## Table of density and mean nearest-neighbour distance, crystals that contain tin

Calculated values of density and mean nearest-neighbour distance follow for 8 crystals that contain tin. Method: LDA. Program: CP2K. Unlike the other columns, mean atomic mass is not a calculated value. It is set by the formula.

```
crystal    structure  density (g/cm³)  mean atomic mass (u)  mean nearest-neighbour distance (Å)
SnPb2TeS2       Imm2              7.5                   121                                2.899
ZnSnPb3S5       I4mm              7.0                    97                                2.569
NiSn            Pnma              9.3                    89                                2.473
Ge3Sn         P6_3mc              5.7                    84                                2.465
Si2Ge3Sn3       P3m1              5.2                    79                                2.498
ZrSnS2          R-3m              5.4                    69                                2.710
Si3Ge4Sn        Fmm2              4.6                    62                                2.385
Si8GeSn3          Cm              3.7                    54                                2.395
```

In most cases, a higher mean atomic mass goes with a higher density. SnPb2TeS2 and NiSn go against this. SnPb2TeS2 has the higher mean atomic mass (121 u against 89 u), yet its density is lower: 7.5 g/cm³ against 9.3 g/cm³. SnPb2TeS2 has the heavier atoms but is still the less dense of the two. Its atoms take up more room: 26.60 Å³ per atom against 15.78 Å³ for NiSn. Density is mean atomic mass over volume per atom, so this accounts for the difference. The density of NiSn is the highest in the set (9.3 g/cm³). The density of Si8GeSn3 is the lowest (3.7 g/cm³). The 4 crystals that contain germanium have a mean density of 4.8 g/cm³. The others average 7.3 g/cm³.